None of the numbers in this table were measured. They are the mean nearest-neighbour distance, net spin moment per atom and density of 7 crystals of three elements, computed with PBEsol in VASP.

```
crystal,mean nearest-neighbour distance (Å),net moment per atom (μB),density (g/cm³)
Mn2TeSe (Cm),2.5011,0.000,5.2
MgMnO2 (P2_1/m),2.1155,0.000,4.6
Ca2RuO4 (Cmce),2.0526,0.166,4.8
Fe3CoB4 (C222),1.9493,0.512,7.2
FeNiBi2 (Cmmm),2.7030,0.623,11.3
VOF (R-3m),2.0602,0.667,5.0
Fe3CoAu2 (P3m1),2.5261,1.607,12.7
```

Crystals with a larger net spin moment per atom tend to have a higher density as well. Compare VOF and Fe3CoB4: the net spin moment per atom is larger for VOF (0.667 μB, against 0.512 μB), while the density is lower (5.0 g/cm³, against 7.2 g/cm³). The 3 crystals that contain iron have a mean net spin moment per atom of 0.914 μB, while the rest average 0.208 μB.